## Crystals with the rock-salt structure that contain sulfur: Grüneisen parameter, density, linear thermal expansion coefficient at 300 K and heat capacity at 300 K

The table below lists 7 crystals with the rock-salt structure that contain sulfur with their Grüneisen parameter, density, linear thermal expansion coefficient at 300 K and heat capacity at 300 K, all calculated with LDA in Quantum ESPRESSO.

| crystal | Grüneisen parameter at 300 K | density (g/cm³) | linear thermal expansion at 300 K (×10⁻⁶/K) | isobaric heat capacity at 300 K (J/(K·mol of atoms)) |
|---|---|---|---|---|
| LaS | 1.542 | 5.915 | 8.69 | 24 |
| YS | 1.742 | 5.060 | 10.01 | 23 |
| BaS | 1.392 | 4.531 | 11.65 | 24 |
| SrS | 1.414 | 3.866 | 12.23 | 24 |
| ScS | 1.813 | 3.863 | 11.39 | 23 |
| CaS | 1.435 | 2.783 | 12.40 | 23 |
| MgS | 1.621 | 2.774 | 14.29 | 23 |

Crystals with a higher density mostly have a smaller linear thermal expansion coefficient at 300 K, although this is a tendency rather than a strict rule. Compare BaS with ScS. Although the density of BaS (4.531 g/cm³) is higher than that of ScS (3.863 g/cm³), the linear thermal expansion coefficient at 300 K of BaS (11.65 ×10⁻⁶/K) is larger than that of ScS (11.39 ×10⁻⁶/K).